Values of effective electron mass, band gap and effective hole mass in crystals of space group R3m

The table lists the effective electron mass, band gap and effective hole mass of 6 crystals of space group R3m. All values come from calculations with r2SCAN+rVV10 in VASP. The crystal structures come from an earlier relaxation with a different method, r2SCAN.

| crystal | electron mass (mₑ) | band gap (eV) | hole mass (mₑ) |
|---|---|---|---|
| Ga7As6P | 0.1 | 1.055 | 0.1 |
| AlGa2In2P5 | 0.1 | 1.162 | 0.3 |
| Ga3In2P5 | 0.2 | 1.178 | 0.2 |
| TiSnPb2O6 | 1.0 | 2.937 | 0.8 |
| TaCu3SeS3 | 1.2 | 1.978 | 0.7 |
| ZrTiPb2O6 | 1.3 | 2.953 | 0.7 |

A larger effective electron mass generally goes along with a larger band gap in this table, although the trend is not strict. Compared with TiSnPb2O6, TaCu3SeS3 has a larger effective electron mass (1.2 mₑ against 1.0 mₑ) and still a band gap that is smaller (1.978 eV against 2.937 eV). At 2.953 eV, the band gap of ZrTiPb2O6 is the largest in the table. The smallest band gap belongs to Ga7As6P, with 1.055 eV. Averaged over the 3 crystals that contain gallium, the band gap is 1.132 eV. The remaining crystals average 2.623 eV.